# Computed transverse speed of sound, shear modulus and density across crystals with the cubic perovskite structure

In the following table, 10 crystals with the cubic perovskite structure are compared by their transverse speed of sound, shear modulus and density, each value calculated with LAK in VASP.

```
crystal  transverse speed of sound (km/s)  shear modulus (GPa)  density (g/cm³)
KPbCl3                                1.6                  7.8              3.2
KHgCl3                                1.6                  9.3              3.8
SrHfS3                                3.0                 42.4              4.9
SrTiO3                                4.7                111.8              5.0
SrZrO3                                4.3                 95.2              5.2
ZrSnO3                                3.6                 77.3              5.8
KTaO3                                 4.4                132.5              6.9
BaSnO3                                3.8                101.8              7.0
SrPbO3                                3.0                 67.1              7.3
SnPbO3                                3.2                 92.0              9.0
```

On the whole, a higher shear modulus goes with a higher transverse speed of sound in this table. Compared with SrTiO3, KTaO3 has the higher shear modulus (132.5 GPa against 111.8 GPa). Even so, its transverse speed of sound is lower: 4.4 km/s against 4.7 km/s. Taken on their own, the 7 crystals that contain oxygen give a mean transverse speed of sound of 3.9 km/s, against 2.1 km/s for the rest.